Calculated values, PBE in VASP: formation energy and volume per atom for 12 crystals that contain scandium, one row per crystal. Mean atomic masses follow from the formulas alone.

| crystal | formation energy (eV/atom) | volume per atom (Å³) | mean atomic mass (u) |
|---|---|---|---|
| Sc7AlN8 (R-3m) | -1.80 | 11.15 | 28.4 |
| CaSc2HfO6 (R3) | -3.44 | 12.73 | 40.4 |
| ScAgC2 (P4/nmm) | 0.15 | 12.99 | 44.2 |
| Sc2AlGaIn2N6 (Cm) | -0.80 | 13.79 | 41.7 |
| ScCo2Ge2 (Pbcm) | -0.53 | 14.13 | 61.6 |
| ScBiO3 (R3m) | -2.34 | 15.14 | 60.4 |
| Tb3Sc2Mn9Si7 (Pm) | -0.44 | 15.70 | 59.9 |
| Sc3Mn2Ge3 (Cmcm) | -0.60 | 17.64 | 57.8 |
| Sc3GaC (Pm-3m) | -0.70 | 18.02 | 43.3 |
| ScCdAg2 (Heusler) | -0.25 | 19.48 | 93.3 |
| Sc3ZrGaIn (P3m1) | -0.39 | 21.75 | 68.4 |
| Sc2GaSbTe5Se (Pm) | -0.73 | 31.38 | 99.8 |

I see a tendency for the mean atomic mass to be higher where the volume per atom is larger. One exception is Sc3GaC: its volume per atom is larger than that of ScCo2Ge2 (18.02 Å³ against 14.13 Å³), yet its mean atomic mass is lower (43.3 u against 61.6 u). The volume per atom runs from 11.15 Å³ for Sc7AlN8 up to 31.38 Å³ for Sc2GaSbTe5Se. The 4 crystals that contain gallium have a mean volume per atom of 21.23 Å³, the others one of 14.87 Å³.